We calculate the lattice parameter b, mean nearest-neighbour distance and density of 7 crystals of space group P2_1/m that contain sulfur. We use SevenNet-0+D3(BJ) and run the calculations in SevenNet 0.13.0. The table below shows the results. The mean atomic mass is not a calculated result. It follows from the formula alone.

| crystal | b (Å) | mean nearest-neighbour distance (Å) | density (g/cm³) | mean atomic mass (u) |
|---|---|---|---|---|
| TiS3 | 3.3016 | 2.234 | 3.42 | 36.0 |
| HfS3 | 3.5655 | 2.331 | 5.85 | 68.7 |
| Cu2BiSbS4 | 3.8602 | 2.340 | 5.92 | 73.3 |
| ZrS3 | 3.6148 | 2.344 | 3.89 | 46.9 |
| HfSeS | 3.6551 | 2.577 | 7.05 | 96.5 |
| Sn2SeS3 | 3.7132 | 2.597 | 4.87 | 68.8 |
| BiSbS3 | 3.9870 | 2.632 | 5.83 | 85.4 |

The lattice parameter b and the mean nearest-neighbour distance tend to rise together. A larger lattice parameter b usually goes with a larger mean nearest-neighbour distance. An exception is Cu2BiSbS4 against HfSeS: Cu2BiSbS4 has the larger lattice parameter b of the two (3.8602 Å against 3.6551 Å), yet its mean nearest-neighbour distance of 2.340 Å is smaller than that of HfSeS (2.577 Å). Follow one element down its group: TiS3 2.234 Å, ZrS3 2.344 Å, HfS3 2.331 Å. The mean nearest-neighbour distance does not change in one direction.